Crystals of three elements compared by static permittivity, electronic permittivity and mean nearest-neighbour distance

The table collects calculated static permittivity, electronic permittivity and mean nearest-neighbour distance for 6 crystals of three elements. The method was PBE, and the program VASP 6.6.1.

```
crystal            static relative permittivity  electronic relative permittivity  mean nearest-neighbour distance (Å)
Sr2SeS (P4/mmm)                           12.57                               4.9                                 3.09
LaYS3 (P3m1)                              22.22                               6.9                                 2.79
CeSnO4 (I4_1/amd)                         37.58                               6.2                                 2.02
CdSiO3 (R-3c)                             24.10                               4.3                                 1.92
Na3LiC4 (Pmm2)                             8.18                               2.7                                 1.89
Si2N2O (Imm2)                              6.26                               3.3                                 1.68
```

Crystals with a larger mean nearest-neighbour distance mostly have a higher electronic permittivity as well. An exception is Sr2SeS: its mean nearest-neighbour distance is larger than that of LaYS3 (3.09 Å against 2.79 Å), yet its electronic permittivity is lower (4.9 against 6.9).